The table below lists the formation energy and minimum optical phonon frequency of 20 crystals of space group R3 that contain oxygen, all calculated with r2SCAN in the unnamed plane-wave code.

| crystal | formation energy (eV/atom) | min. optical phonon at Γ (cm⁻¹) |
|---|---|---|
| GaIn2BiO6 | -1.667 | 107.3 |
| Zn2GeSnO6 | -1.713 | 119.4 |
| TiZn2PbO6 | -1.902 | 101.7 |
| Cd2SiGeO6 | -1.918 | 117.8 |
| AlIn3O6 | -2.154 | 138.3 |
| TiZn2GeO6 | -2.166 | 109.5 |
| AlGa2InO6 | -2.283 | 153.6 |
| Mg2GeSnO6 | -2.284 | 175.8 |
| GdGa3O6 | -2.420 | 125.9 |
| ScAlGaBiO6 | -2.540 | 129.8 |
| HfZn2SiO6 | -2.570 | 66.5 |
| Al3BiO6 | -2.644 | 132.3 |
| NaTi2BiO6 | -2.645 | 93.0 |
| HfTiZn2O6 | -2.737 | 102.3 |
| KLiTa2O6 | -2.876 | 40.0 |
| Al3InO6 | -2.883 | 182.5 |
| LuScAlBiO6 | -2.942 | 110.3 |
| MgHf2ZnO6 | -3.118 | 116.2 |
| Sc2AlGaO6 | -3.203 | 201.3 |
| Y3AlO6 | -3.623 | 162.0 |

The formation energy ranges from -3.623 eV/atom for Y3AlO6 to -1.667 eV/atom for GaIn2BiO6. Between the minimum optical phonon frequency and the formation energy there is no clear relation in this table.

Averaged over the 4 crystals that contain germanium, the formation energy is -2.020 eV/atom. For the remaining crystals the mean is -2.638 eV/atom. With 101.7 cm⁻¹ and 102.3 cm⁻¹, TiZn2PbO6 and HfTiZn2O6 are close in minimum optical phonon frequency, yet their formation energy is -1.902 eV/atom and -2.737 eV/atom respectively. These results say nothing about whether all of the crystals can be made. A number of them exist only on paper.